## Crystals that contain iron and their volume per atom and net spin moment per atom outside the frozen 4f shells

We calculated the volume per atom and net spin moment per atom outside the frozen 4f shells of 13 crystals that contain iron at the PBE level with VASP. The values are listed in the table below. We note that the mean atomic mass follows from the composition and was not computed.

| crystal | volume per atom (Å³) | net moment per atom, without frozen 4f (μB) | mean atomic mass (u) |
|---|---|---|---|
| Nd3Ga2Fe2 (Pnma) | 22.1 | 0.0 | 97.7 |
| NaNd4Fe10As10 (I4/m) | 16.6 | 0.0 | 76.3 |
| Tb4Fe7Ge6 (Im-3m) | 16.5 | 0.4 | 86.0 |
| TmV2Fe10 (Immm) | 12.8 | 1.3 | 63.8 |
| Dy4FeNi2Si12 (Pmm2) | 17.0 | 0.1 | 61.1 |
| Nd2Fe15Co2 (R-3m) | 13.8 | 2.0 | 65.5 |
| Tm2Fe12P7 (P-6) | 11.9 | 0.0 | 58.3 |
| TbFe2SiC (Cmcm) | 13.3 | 0.0 | 62.1 |
| NdFe6Si6 (P6/mmm) | 13.0 | 0.0 | 49.8 |
| DyZn8Fe4 (Fmmm) | 14.8 | 0.0 | 69.9 |
| DyFe4Sb12 (Im-3) | 22.6 | 0.1 | 108.6 |
| NdAl3GaFe (Pmma) | 17.9 | 0.0 | 58.5 |
| SmTbFe2B8 (I4/mmm) | 10.3 | 0.2 | 42.3 |

Crystals with a larger volume per atom generally also have a higher mean atomic mass, although the trend is not without exceptions. NdAl3GaFe and Nd2Fe15Co2 depart from this trend: NdAl3GaFe has the larger volume per atom (17.9 Å³ against 13.8 Å³), yet its mean atomic mass is lower (58.5 u against 65.5 u). The mean volume per atom is 18.1 Å³ for the 3 crystals that contain dysprosium and 14.8 Å³ for those that do not.